# Crystals that contain magnesium: minimum direct gaps

For 11 crystals that contain magnesium we computed the minimum direct gaps with PBEsol+D3(BJ) in GPAW 26.7.0, and the results are collected in the table. Before these calculations, the structures had already been relaxed with PBE. The mean atomic mass is included for reference and is simply worked out from the formula of each crystal.

```
crystal            mean atomic mass (u)  minimum direct gap (eV)
SrMg2Bi2 (P-3m1)                    111                      0.4
Mg4Te3S (P-4m2)                      64                      2.0
SrMg2As2 (P-3m1)                     57                      1.4
SrMgCl4 (Cmc2_1)                     42                      4.7
Mg3AsP (Cmme)                        36                      0.6
MgZnO2 (Pmn2_1)                      30                      1.6
MgZnO2 (R-3m)                        30                      2.7
MgZnF4 (P-42_1m)                     28                      4.9
Ba2MgB6O12 (R-3)                     26                      5.4
MgZnAl4O8 (F-43m)                    23                      4.2
MgSiO3 (C2/c)                        20                      4.6
```

Ba2MgB6O12 has the largest minimum direct gap in the table, at 5.4 eV, and SrMg2Bi2 has the smallest minimum direct gap, at 0.4 eV. If you compare two crystals from the table, the one with the larger minimum direct gap usually has the lower mean atomic mass. An example that breaks the trend is Mg4Te3S, which has a larger minimum direct gap than Mg3AsP (2.0 eV and 0.6 eV) but a mean atomic mass that is higher (64 u and 36 u).